Lithium-doped crystals that contain copper: substitution energy, density of states near the Fermi level and change in volume per atom

Calculations with PBEsol, carried out in the unnamed code, provide the substitution energy, density of states near the Fermi level and change in volume per atom of the 10 lithium-doped crystals that contain copper listed in the table below.

| crystal | crystal structure | defect | substitution energy (eV) | DOS within 0.4 eV of the Fermi level (states/eV per atom) | change in volume (%) |
|---|---|---|---|---|---|
| SrCu2O3 | Cmmm | Li-doped, cell of 36 atoms | −2.09 | 0.295 | −0.3 |
| Sr2Cu3O5 | Cmmm | Li-doped, cell of 40 atoms | −1.98 | 0.245 | −0.1 |
| Ca2CuO3 | Immm | Li-doped, cell of 30 atoms | −1.62 | 0.117 | −0.7 |
| Cu5AgSn2 | Amm2 | Li-doped, cell of 32 atoms | −0.71 | 0.260 | 0.2 |
| Cu3Ge | P6_3/mmc | Li-doped, cell of 24 atoms | −0.55 | 0.270 | 0.0 |
| CuAuSn2 | P3m1 | Li-doped, cell of 36 atoms | −0.36 | 0.326 | 0.3 |
| Al6Cu5Ir | Pmmm | Li-doped, cell of 24 atoms | 0.05 | 0.235 | 0.5 |
| Al4CuW | Cmme | Li-doped, cell of 36 atoms | 0.42 | 0.442 | 0.7 |
| Al6CoNiCu2 | P3m1 | Li-doped, cell of 30 atoms | 0.66 | 0.243 | 0.6 |
| ZrTiCu2 | Cm | Li-doped, cell of 24 atoms | 1.04 | 1.077 | 0.5 |

The change in volume per atom and the substitution energy tend to increase together: crystals with a larger change in volume per atom mostly show a higher substitution energy. The tendency does not hold for Li-doped Al4CuW and Li-doped ZrTiCu2. The change in volume per atom is 0.7 % for Li-doped Al4CuW and 0.5 % for Li-doped ZrTiCu2, but the substitution energy of Li-doped Al4CuW, 0.42 eV, is lower than the 1.04 eV of Li-doped ZrTiCu2. Of the crystals in the table, Li-doped Al4CuW has the largest change in volume per atom (0.7 %) and Li-doped Ca2CuO3 the smallest (−0.7 %). Energies are reported for neutral defects, the atoms being exchanged with the pure elements.